### Calculated lattice parameter c and band gap for crystals of space group Fmm2 that contain selenium

For 11 crystals of space group Fmm2 that contain selenium, the lattice parameter c and band gap given here were computed with r2SCAN, using GPAW. Unlike the other columns, the mean atomic mass comes from the formula alone and not from the calculations.

| crystal | c (Å) | band gap (eV) | mean atomic mass (u) |
|---|---|---|---|
| Hg2Pb2Te3Se | 14.066 | 0.26 | 160 |
| Ga2In2Te3Se | 11.578 | 0.44 | 104 |
| GaAgHg2Se2S2 | 11.450 | 0.35 | 100 |
| In4TeSe2S | 11.635 | 0.15 | 97 |
| Cs4Si3Se3 | 16.091 | 0.00 | 85 |
| Mg2Zn2Te3Se | 12.407 | 2.05 | 80 |
| ZnAg2GeSe2S2 | 12.335 | 0.41 | 72 |
| Ga4TeSeS2 | 11.521 | 0.26 | 69 |
| ZnCu2GeSe2S2 | 10.947 | 0.38 | 61 |
| Li2NbSe2 | 11.711 | 0.00 | 53 |
| Li2ZnGeSe2S2 | 11.654 | 1.67 | 47 |

No consistent pattern links the lattice parameter c to the mean atomic mass among these crystals. Of the crystals in the table, Cs4Si3Se3 has the largest lattice parameter c, at 16.091 Å, and ZnCu2GeSe2S2 has the smallest, at 10.947 Å. The 6 crystals that contain sulfur have a mean lattice parameter c of 11.590 Å, while the remaining ones average 13.171 Å. Calculations of this kind do not show whether all of these crystals can actually be made, and some of them exist only on paper.